# Density of states near the Fermi level and work function of films with (101) faces: calculated values

Below, 7 films with (101) faces are listed together with their density of states near the Fermi level and work function, which were obtained from PBEsol calculations in SIESTA 5.4.2. All calculations were performed on structures previously relaxed with PBE.

```
crystal           crystal structure    film  DOS within 0.2 eV of the Fermi level (states/eV per atom)  work function (eV)
MnGa(101)                    P4/mmm   6.5 Å                                                        0.7               4.504
Ta2Si(101)                   I4/mcm   7.9 Å                                                        0.8               3.910
BaRu2As2(101)                I4/mmm  11.9 Å                                                        0.7               3.938
Co2NiSi6(101)                I4/mmm  11.1 Å                                                        0.4               4.816
LaMn2Ge2(101)                I4/mmm   7.6 Å                                                        0.8               4.271
Ca3Cu2Cl2O4(101)             I4/mmm   3.8 Å                                                        0.3               5.154
Al2Cu(101)                   I4/mcm   5.7 Å                                                        0.3               4.322
```

- Where the density of states near the Fermi level is higher, the work function is mostly smaller.
- An exception is found in Co2NiSi6(101) and Al2Cu(101): the density of states near the Fermi level of Co2NiSi6(101) is higher (0.4 states/eV per atom against 0.3 states/eV per atom), yet its work function is larger (4.816 eV against 4.322 eV).
- Of all entries, Ca3Cu2Cl2O4(101) has the largest work function, at 5.154 eV, while Ta2Si(101) has the smallest, at 3.910 eV.